### Comparing ionisation energy, electron affinity and minimum direct gap across films with (001) faces that contain oxygen

We calculated ionisation energy, electron affinity and minimum direct gap for 12 films with (001) faces that contain oxygen. The method was PBE and the program was VASP. The results are collected in the table below. A different method, PBEsol, was used to relax the structures first.

\begin{tabular}{lrrrrr}
\hline
crystal & crystal structure & film & ionisation energy (eV) & electron affinity (eV) & minimum direct gap (eV) \\
\hline
SiO2(001) & P4\_12\_12 & 8.7 Å & 8.09 & 4.50 & 3.6 \\
Al2Ge2O7(001) & C2/c & 13.7 Å & 7.88 & 4.44 & 3.4 \\
SnO2(001) & Pbcn & 10.5 Å & 7.27 & 6.61 & 0.7 \\
ZrO2(001) & – & 8 Å, O at the surface & 7.10 & 3.14 & 4.0 \\
TiO2(001) & C2/m & 12.5 Å & 6.92 & 4.37 & 2.8 \\
CdSnO3(001) & C2/m & 21.1 Å & 6.91 & 6.01 & 1.0 \\
Ge2SnO6(001) & C2/c & 5.3 Å & 6.86 & 5.57 & 1.5 \\
LaNbO4(001) & I4\_1/a & 8.6 Å & 6.84 & 2.90 & 4.0 \\
ScNbO4(001) & P2/c & 7.6 Å & 6.48 & 3.70 & 2.8 \\
Bi2O3(001) & Pccn & 5.6 Å & 6.47 & 4.89 & 1.6 \\
TiSiO4(001) & P2\_1 & 4.8 Å & 6.26 & 5.33 & 1.0 \\
Mg2ZnO3(001) & I4/mmm & 19.0 Å & 4.40 & 2.21 & 3.2 \\
\hline
\end{tabular}

Sorting the rows by electron affinity reveals a pattern. Crystals whose electron affinity is larger tend to have a minimum direct gap that is smaller, though not in every case. Not every pair fits. Compare SiO2(001) (electron affinity 4.50 eV, minimum direct gap 3.6 eV) with ScNbO4(001) (electron affinity 3.70 eV, minimum direct gap 2.8 eV). The electron affinity is larger for SiO2(001), and yet the minimum direct gap is larger. Of the crystals in the table, 3 contain tin. These have a mean minimum direct gap of 1.1 eV. The other crystals have a mean of 2.9 eV.